Computed maximum shift of a host atom and defect formation energy for a set of point defects in crystals that contain oxygen

We start with 6 point defects in crystals that contain oxygen. Their maximum shift of a host atom and defect formation energy were calculated with PBE in VASP, and the table shows the results.

| crystal | crystal structure | defect | max. shift of a host atom (Å) | defect formation energy (eV) |
|---|---|---|---|---|
| NaO | P-62m | Na vacancy (site 2 of 2), cell of 35 atoms | 0.20 | 2.212 |
| NiAs2O6 | P-31m | Ni interstitial, cell of 28 atoms | 0.30 | 3.217 |
| Mg2SiGeO6 | R3 | O vacancy (site 1 of 2), cell of 39 atoms | 0.24 | 5.728 |
| MgZn2O3 | Cmc2_1 | Mg vacancy, cell of 23 atoms | 0.26 | 7.942 |
| MgO | R-3m | O interstitial, −2.4% biaxial strain in the (111) plane, cell of 33 atoms | 0.69 | 8.385 |
| Lu2TaNbSi4O16 | P-4m2 | Si vacancy (site 1 of 3), cell of 23 atoms | 1.23 | 10.447 |

The maximum shift of a host atom follows the defect formation energy fairly well here. In most pairs of crystals, the one with the higher defect formation energy also has the larger maximum shift of a host atom. Not every pair follows this pattern. Compare the O vacancy in Mg2SiGeO6 and the Ni interstitial in NiAs2O6: the O vacancy in Mg2SiGeO6 has the higher defect formation energy, 5.728 eV to 3.217 eV, and still its maximum shift of a host atom, 0.24 Å, is smaller than the 0.30 Å of the Ni interstitial in NiAs2O6. The maximum shift of a host atom is largest for the Si vacancy in Lu2TaNbSi4O16 (1.23 Å) and smallest for the Na vacancy in NaO (0.20 Å).

Each defect here is neutral, and its energy is counted for atoms exchanged with the pure elements.